**Volume per atom, density of states near the Fermi level and maximum atomic spin moment of crystals of space group P-6m2**

The volume per atom, density of states near the Fermi level and maximum atomic spin moment given here for 7 crystals of space group P-6m2 came from rev-vdW-DF2 calculations run in VASP.

| crystal | volume per atom (Å³) | DOS within 0.2 eV of the Fermi level (states/eV per atom) | max. spin moment of an atom (μB) |
|---|---|---|---|
| VReSe4 | 19.8 | 0.763 | 0.5 |
| VPtTe2Se2 | 23.0 | 0.690 | 0.6 |
| VSbS4 | 19.9 | 0.551 | 0.7 |
| VMoTe2Se2 | 22.7 | 0.326 | 0.8 |
| MoBiF | 19.5 | 0.781 | 1.8 |
| CrPCl | 20.1 | 0.751 | 3.7 |
| MnWP2Br2 | 23.4 | 0.418 | 4.3 |

The volume per atom ranged from 19.5 Å³ for MoBiF to 23.4 Å³ for MnWP2Br2. A larger volume per atom tended to go with a lower density of states near the Fermi level in this table. Not every pair followed it. VPtTe2Se2 had a larger volume per atom than VSbS4 (23.0 Å³ against 19.9 Å³), but a density of states near the Fermi level of 0.690 states/eV per atom, which was higher than the 0.551 states/eV per atom of VSbS4.